### Calculated cohesive energy and band gap of crystals of two elements

Consider the following 8 crystals of two elements. Their cohesive energy and band gap were calculated using the unnamed plane-wave code at the LDA level, and the results are given in the table.

| crystal | cohesive energy (eV/atom) | band gap (eV) |
|---|---|---|
| Ti3Al (P6_3/mmc) | 6.1 | 0.0 |
| Ta2O5 (C2/m) | 8.4 | 3.1 |
| TiO2 (P2_1/c) | 8.1 | 2.2 |
| SiF4 (I-43m) | 5.8 | 7.7 |
| MoS2 (P-3m1) | 6.3 | 0.8 |
| Ta2O5 (Pbam) | 8.6 | 2.1 |
| Ta2O5 (Cmmm) | 8.6 | 2.1 |
| WSe2 (P-6m2) | 6.3 | 1.1 |

Taking the 4 crystals that contain oxygen on their own, we find a mean cohesive energy of 8.4 eV/atom. For the remainder the mean is 6.1 eV/atom. No clear tendency links the cohesive energies to the band gaps of these crystals.